For 10 sheets that contain zirconium, the electron affinity, band gap and ionisation energy below were computed with r2SCAN+rVV10 using VASP 6.6.1. Structures: relaxed with PBE+D3(BJ) before these calculations.

```
crystal                      form  electron affinity (eV)  band gap (eV)  ionisation energy (eV)
ZrSnS4                   4 layers                    6.46           0.31                    6.77
ZrSnSe2S2                2 layers                    6.38           0.00                    6.41
ZrS2       turned 180°, S over Zr                    5.38           1.34                    6.72
ZrSe2                    5 layers                    5.36           0.46                    5.83
Zr3Se2S4                 2 layers                    5.34           0.92                    6.26
ZrHf3Se8                 2 layers                    5.14           0.67                    5.81
Zr2HfSe6             single layer                    5.14           0.71                    5.85
ZrSe3                single layer                    5.04           0.49                    5.53
ZrBrN      turned 180°, Br over N                    4.69           1.82                    6.51
ZrHfN2Cl2                2 layers                    4.56           2.28                    6.84
```

The band gap ranges from 0.00 eV for ZrSnSe2S2 to 2.28 eV for ZrHfN2Cl2. Crystals with a larger band gap mostly have a smaller electron affinity. Compare ZrS2 and ZrSe3: the band gap is 1.34 eV against 0.49 eV, so larger for ZrS2, but the electron affinity of ZrS2, 5.38 eV, is larger than the 5.04 eV of ZrSe3. Averaged over the 6 crystals that contain selenium, the band gap is 0.54 eV, against 1.44 eV for the remainder.